**Table of density and minimum direct gap for crystals of four elements**

PBE calculations in VASP 6.6.1 supply the density and minimum direct gap for the 9 crystals of four elements of this table.

| crystal | structure | density (g/cm³) | minimum direct gap (eV) |
|---|---|---|---|
| BaSrZr2O6 | Cmcm | 5.7 | 3.427 |
| Y2VInO7 | Cm | 4.3 | 3.007 |
| LaTaPb2O6 | Amm2 | 7.4 | 2.850 |
| LaMgAlO4 | I4mm | 4.9 | 2.474 |
| Hf2InAgO6 | I-42m | 8.7 | 1.073 |
| InAgW2O8 | I-4 | 7.7 | 0.844 |
| MoGePbO6 | P312 | 6.3 | 0.772 |
| Zn3CdTe2Se2 | P-4m2 | 5.4 | 0.688 |
| LuAlGa2Se6 | R3 | 5.8 | 0.306 |

No clear link between the density and the minimum direct gap appears in these data. A near match in density (5.7 g/cm³ for BaSrZr2O6, 5.8 g/cm³ for LuAlGa2Se6) comes with a clear gap in minimum direct gap (3.427 eV against 0.306 eV). Hf2InAgO6 has the highest density in the table (8.7 g/cm³). The lowest belongs to Y2VInO7 (4.3 g/cm³).